The table lists the effective electron mass, mean nearest-neighbour distance and band gap of 9 crystals that contain tin. All values were calculated with PBE in VASP.

```
crystal            electron mass (mₑ)  mean nearest-neighbour distance (Å)  band gap (eV)
SiGeSnO6 (Cc)                    0.39                               1.7348          2.440
Hf2GeSnO8 (I-4m2)                0.41                               1.9041          3.086
HfZn2SnO6 (Cm)                   0.29                               1.9864          1.715
HfCd2SnO6 (I4/m)                 0.23                               2.1308          1.117
HfCd4SnO8 (P2/m)                 0.17                               2.1532          0.861
Ce3SnO8 (P4/mmm)                 0.48                               2.3236          1.052
Ge5SnN8 (I-4)                    0.16                               1.8716          1.089
Hf3SnO8 (Pmm2)                   0.45                               2.0475          2.640
Si2GeSnO8 (R3m)                  0.51                               1.6508          3.004
```

A larger mean nearest-neighbour distance tended to go with a smaller band gap in this table. An example that did not follow was Hf3SnO8 against Ge5SnN8. The mean nearest-neighbour distance was 2.0475 Å for Hf3SnO8 and 1.8716 Å for Ge5SnN8, yet the band gap of Hf3SnO8 (2.640 eV) was larger than that of Ge5SnN8 (1.089 eV). Hf2GeSnO8 compared with SiGeSnO6 is an exception too. Although the mean nearest-neighbour distance of Hf2GeSnO8 is larger (1.9041 Å against 1.7348 Å), its band gap is larger: 3.086 eV against 2.440 eV. Of all entries, Hf2GeSnO8 had the largest band gap, at 3.086 eV, and HfCd4SnO8 the smallest, at 0.861 eV. Averaged over the 4 crystals that contain germanium, the band gap was 2.405 eV. For the remaining crystals the mean was 1.477 eV.

Since the band gaps were calculated with PBE, they are usually smaller than measured ones.